Calculated outward shift of the neighbours, density of states near the Fermi level and maximum shift of a host atom of carbon vacancies

The table below lists the calculated outward shift of the neighbours, density of states near the Fermi level and maximum shift of a host atom of 10 carbon vacancies. All values were obtained with PBEsol in the unnamed code.

| crystal | crystal structure | defect | mean outward shift of neighbours (Å) | DOS within 0.4 eV of the Fermi level (states/eV per atom) | max. shift of a host atom (Å) |
|---|---|---|---|---|---|
| Si7Ge2SnC6 | Pm | C vacancy (site 5 of 6), cell of 31 atoms | -0.25 | 0.12 | 1.281 |
| Si9GeC4 | Cm | C vacancy (site 1 of 4), cell of 41 atoms | -0.22 | 0.15 | 0.839 |
| Hf4TiC5 | R-3m | C vacancy (site 2 of 3), cell of 39 atoms | 0.07 | 0.18 | 0.073 |
| Si5Ge3C2 | Cm | C vacancy (site 1 of 2), cell of 29 atoms | -0.08 | 0.19 | 0.780 |
| Y2CS | R-3m | C vacancy, cell of 27 atoms | 0.13 | 0.20 | 0.132 |
| Hf4WC5 | R-3m | C vacancy (site 2 of 3), cell of 29 atoms | 0.09 | 0.26 | 0.086 |
| HfTa4C5 | R-3m | C vacancy (site 1 of 3), cell of 39 atoms | 0.05 | 0.31 | 0.066 |
| Hf3Ti3C2N4 | Cm | C vacancy (next to 4 Hf and 2 Ti), cell of 35 atoms | 0.09 | 0.33 | 0.140 |
| Nb2Si3C5 | P3m1 | C vacancy (site 1 of 5), cell of 39 atoms | 0.21 | 0.33 | 0.558 |
| TaNbC2 | R-3m | C vacancy, cell of 27 atoms | 0.10 | 0.36 | 0.103 |

Among these crystals, the C vacancy in TaNbC2 has the highest density of states near the Fermi level at 0.36 states/eV per atom, while the C vacancy in Si7Ge2SnC6 has the lowest at 0.12 states/eV per atom. As a rule, though not without exceptions, a higher density of states near the Fermi level goes along with a larger outward shift of the neighbours in this set.

An exception is the C vacancy in Hf3Ti3C2N4: its density of states near the Fermi level is higher than that of the C vacancy in Y2CS (0.33 states/eV per atom against 0.20 states/eV per atom), yet its outward shift of the neighbours is smaller (0.09 Å against 0.13 Å). The 3 crystals that contain germanium have a mean density of states near the Fermi level of 0.15 states/eV per atom, while the others average 0.28 states/eV per atom.